# Distance to the site's neighbours and change in volume per atom of point defects in crystals that contain tin

The unnamed code was used with r2SCAN+D3(BJ) to calculate distance to the site's neighbours and change in volume per atom. The calculations cover 13 point defects in crystals that contain tin. The table below gives the results.

| crystal | crystal structure | defect | mean distance to neighbours (Å) | change in volume (%) |
|---|---|---|---|---|
| Ca3SnO | Pm-3m | Sb-doped, cell of 40 atoms | 3.409 | −0.3 |
| CdAg5Sn2 | Pmm2 | Zn-doped, cell of 32 atoms | 2.958 | −1.1 |
| Cu2ZnSnSe4 | I-4 | As-doped, cell of 32 atoms | 2.635 | 3.8 |
| ZrSn2SeS5 | P3m1 | P-doped, cell of 36 atoms | 2.620 | −0.4 |
| HfSnS4 | P-3m1 | In-doped, cell of 24 atoms | 2.604 | −0.9 |
| TiSn2Se6 | P-3m1 | P-doped, cell of 36 atoms | 2.602 | −0.6 |
| BeCdSn2As4 | I-42m | Mg-doped, cell of 40 atoms | 2.538 | 2.2 |
| CdSnO3 | Pnma | 8.33% Se | 2.502 | 7.6 |
| SnO2 | rutile | 25% Na | 2.257 | 6.8 |
| SnO | P4/nmm | 25% N | 2.149 | −3.2 |
| Si3SnC4 | P-43m | Ga-doped, cell of 64 atoms | 2.005 | −0.8 |
| SiGeSn2O8 | Imm2 | Sb-doped, cell of 48 atoms | 1.998 | 1.1 |
| NbSnSeS3 | Cm | N-doped, cell of 36 atoms | 1.834 | −1.6 |

The change in volume per atom ranges from −3.2 % for SnO with 25% N to 7.6 % for CdSnO3 with 8.33% Se. No clear tendency links the change in volume per atom to the distance to the site's neighbours in these data.